## A table of cobalt-doped crystals that contain oxygen with their gap between filled and empty levels and substitution energy

In the table, 9 cobalt-doped crystals that contain oxygen appear with their gap between filled and empty levels and substitution energy. Each value was calculated with r2SCAN+rVV10 in the unnamed plane-wave code.

| crystal | crystal structure | defect | gap between filled and empty levels (eV) | substitution energy (eV) |
|---|---|---|---|---|
| BaCu2O2 | I4_1/amd | Co-doped, cell of 30 atoms | 1.0 | 0.32 |
| MgAl2O4 | Cmcm | Co-doped, cell of 70 atoms | 1.1 | 5.65 |
| Mg2Al3GaO8 | R-3m | Co-doped, cell of 28 atoms | 2.4 | 4.96 |
| GeO2 | rutile | Co-doped, cell of 24 atoms | 0.5 | 2.53 |
| LaAlO3 | R-3c | Co-doped, cell of 40 atoms | 0.9 | 6.01 |
| ZnAl2O4 | spinel | Co-doped, cell of 28 atoms | 2.4 | 1.26 |
| GaInO3 | P6_3/mmc | Co-doped, cell of 40 atoms | 0.0 | 3.07 |
| AlAgO2 | P6_3/mmc | Co-doped, cell of 32 atoms | 1.7 | 4.73 |
| CsLiMoO4 | F-43m | Co-doped, cell of 28 atoms | 0.0 | 4.23 |

- The highest substitution energy in the table belonged to Co-doped LaAlO3, at 6.01 eV, while Co-doped BaCu2O2 had the lowest substitution energy, at 0.32 eV.
- The gap between filled and empty levels did not follow the substitution energy in any clear way here.
- The 5 crystals that contain aluminium had a mean substitution energy of 4.52 eV, against 2.54 eV for the rest.

The defects were neutral, and their energies were for atoms exchanged with the pure elements.